Crystals of space group P3m1: density, minimum direct gap and mean nearest-neighbour distance

This page collects 9 crystals of space group P3m1 together with their density, minimum direct gap and mean nearest-neighbour distance, which we calculated with PBE using VASP 6.6.1. Unlike the other columns, the mean atomic mass comes straight from the formula rather than from the calculations.

<table>
<tr><th>crystal</th><th>density (g/cm³)</th><th>minimum direct gap (eV)</th><th>mean nearest-neighbour distance (Å)</th><th>mean atomic mass (u)</th></tr>
<tr><td>AgBiSe2</td><td>6.057</td><td>1.2</td><td>2.69</td><td>118.7</td></tr>
<tr><td>CsAu3AsCl</td><td>6.941</td><td>0.8</td><td>2.66</td><td>139.0</td></tr>
<tr><td>Mg2ZnAsP</td><td>3.738</td><td>1.0</td><td>2.59</td><td>44.0</td></tr>
<tr><td>In6AsP5</td><td>4.719</td><td>0.2</td><td>2.59</td><td>76.6</td></tr>
<tr><td>Ga5In3P8</td><td>4.261</td><td>0.6</td><td>2.43</td><td>58.8</td></tr>
<tr><td>Mg2ZnS3</td><td>2.634</td><td>2.5</td><td>2.41</td><td>35.0</td></tr>
<tr><td>AlBSbAs</td><td>4.606</td><td>0.8</td><td>2.26</td><td>58.6</td></tr>
<tr><td>Sc3Al2InN6</td><td>3.980</td><td>1.7</td><td>2.01</td><td>32.3</td></tr>
<tr><td>Al2In3BN6</td><td>5.444</td><td>0.5</td><td>1.90</td><td>41.1</td></tr>
</table>

AgBiSe2 shows the largest mean nearest-neighbour distance in this set, 2.69 Å, and Al2In3BN6 the smallest, 1.90 Å. Sorting the table by mean atomic mass shows the mean nearest-neighbour distance mostly rising with it, so crystals with a higher mean atomic mass usually have a larger mean nearest-neighbour distance. Ga5In3P8 and Mg2ZnAsP break the pattern: Ga5In3P8 has the higher mean atomic mass of the two (58.8 u versus 44.0 u), and still its mean nearest-neighbour distance (2.43 Å) is smaller than that of Mg2ZnAsP (2.59 Å).